# Degrees of spin polarisation near the Fermi level of crystals that contain manganese

The degrees of spin polarisation near the Fermi level of 12 crystals that contain manganese in this table come from LAK calculations in VASP. The crystal structures were relaxed beforehand with PBE. The mean atomic mass is not a calculated result. It follows from the formula.

| crystal | structure | degree of spin polarisation (%) | mean atomic mass (u) |
|---|---|---|---|
| Ta2MnFe | P4/mmm | 63.94 | 118.2 |
| Mn2NiAuSb2 | R3m | 76.52 | 101.5 |
| Mn5ZnIr2 | Amm2 | 1.69 | 90.6 |
| Mn2FePt | P4/mmm | 54.98 | 90.2 |
| MnRh2Ge | Heusler | 85.72 | 83.3 |
| Mn4Zn3Au | P4/mmm | 30.66 | 76.6 |
| TaMn6PtN2 | P4/mmm | 3.79 | 73.4 |
| Mn2As | P-62m | 17.86 | 61.6 |
| MnFe2 | Fmmm | 55.40 | 55.5 |
| NbMn2AlS6 | R3 | 44.55 | 42.2 |
| MnGeN2 | P3m1 | 34.33 | 38.9 |
| MnCrO4 | Cmmm | 99.97 | 28.5 |

No clear trend links the degree of spin polarisation near the Fermi level to the mean atomic mass in these crystals.